The values in the following table are the Debye temperature, bulk modulus, formation energy and density of 10 crystals of space group P-6m2 that contain oxygen. I obtained them from MACE-MPA-0 calculations carried out in MACE 0.3.16.

```
crystal    elastic Debye temperature (K)  bulk modulus (GPa)  formation energy (eV/atom)  density (g/cm³)
RbCa4AsO3                          243.3               32.39                       -1.97              2.7
CsCa4AsO3                          254.6               35.32                       -1.95              2.9
KCa4AsO3                           293.4               39.18                       -1.98              2.5
In2CdGeO6                          295.1               81.17                       -1.45              6.1
In2CO                              285.7               96.42                       -0.07              6.8
YSc2BiO6                           433.5              134.01                       -3.07              5.6
YSc2AlO6                           497.4              143.41                       -3.34              4.0
YGaIn2O6                           395.3              146.10                       -2.17              5.9
In2CuGeO6                          352.3              147.44                       -1.39              6.3
Lu2ScAlO6                          473.1              161.84                       -3.60              7.0
```

No crystal here exceeds the bulk modulus of Lu2ScAlO6, which is 161.84 GPa, and none falls below that of RbCa4AsO3, which is 32.39 GPa. I see a general tendency for the bulk modulus to be higher in crystals whose Debye temperature is higher. The bulk modulus of YSc2BiO6 is lower than that of In2CuGeO6 (134.01 GPa against 147.44 GPa), even though YSc2BiO6 has the higher Debye temperature (433.5 K against 352.3 K). The 3 crystals that contain calcium have a mean bulk modulus of 35.63 GPa. The others average 130.06 GPa. In the series KCa4AsO3 39.18 GPa, RbCa4AsO3 32.39 GPa, CsCa4AsO3 35.32 GPa a single element descends its group, and the bulk modulus rises at some steps and falls at others.